**Computed gap between filled and empty levels and maximum atomic spin moment for a set of point defects in crystals that contain tantalum**

The following values of gap between filled and empty levels and maximum atomic spin moment for 9 point defects in crystals that contain tantalum are calculated, not measured. The calculations used PBE as implemented in CP2K. The geometries come from an earlier relaxation with r2SCAN.

| crystal | crystal structure | defect | gap between filled and empty levels (eV) | max. spin moment of an atom (μB) |
|---|---|---|---|---|
| YTaO4 | P2/c | 6.25% N | 0.904 | 0.7 |
| LaYTa2O8 | C2 | Ta vacancy (site 1 of 2), cell of 23 atoms | 0.662 | 0.4 |
| TaInO4 | P2/c | In vacancy, cell of 23 atoms | 0.385 | 0.7 |
| Ta3VO10 | Amm2 | Mo-doped, cell of 42 atoms | 0.353 | 0.9 |
| ScTaSi2O8 | I-4m2 | Sb-doped, cell of 36 atoms | 0.240 | 0.6 |
| TaAlO4 | Cmmm | Si-doped, cell of 24 atoms | 0.146 | 0.5 |
| LiTaO3 | R3c | Ta vacancy, cell of 39 atoms | 0.000 | 1.1 |
| TaCu3Se4 | P-43m | Ta vacancy, cell of 31 atoms | 0.000 | 0.2 |
| Li2TaNbO6 | R3 | Li-on-Ta antisite, cell of 40 atoms | 0.000 | 1.1 |

The maximum atomic spin moment shows no obvious dependence on the gap between filled and empty levels across the table.